# Crystals of three elements: elastic constant C33, bulk modulus and mean nearest-neighbour distance

The following data cover 7 crystals of three elements. Their elastic constant C33, bulk modulus and mean nearest-neighbour distance were calculated with r2SCAN+SOC, using the unnamed plane-wave code.

| crystal | structure | C33 (GPa) | bulk modulus (GPa) | mean nearest-neighbour distance (Å) |
|---|---|---|---|---|
| AlIn2Sb3 | P-3m1 | 70.7 | 57 | 2.95 |
| Ga7Sb3As4 | R3 | 132.6 | 63 | 2.50 |
| PdRuSi2 | P4/mmm | 225.2 | 210 | 2.56 |
| Y2Al5In | I4/mmm | 164.1 | 77 | 3.04 |
| PdMoSi2 | P4/mmm | 310.3 | 188 | 2.59 |
| Y2InPb5 | I4/mmm | 66.4 | 55 | 3.38 |
| Ga7Sb3P4 | R3 | 148.7 | 70 | 2.43 |

Crystals with a higher elastic constant C33 tend to have a higher bulk modulus as well. Compare PdMoSi2 with PdRuSi2: the elastic constant C33 is 310.3 GPa for PdMoSi2 and 225.2 GPa for PdRuSi2, so higher for PdMoSi2, whereas the bulk modulus of PdMoSi2, 188 GPa, is lower than that of PdRuSi2, 210 GPa. Of the crystals listed, 3 contain indium. Their mean elastic constant C33 is 100.4 GPa, compared with 204.2 GPa for the others. At 310.3 GPa, the elastic constant C33 of PdMoSi2 is the highest in the table. The elastic constant C33 of Y2InPb5, at 66.4 GPa, is the lowest.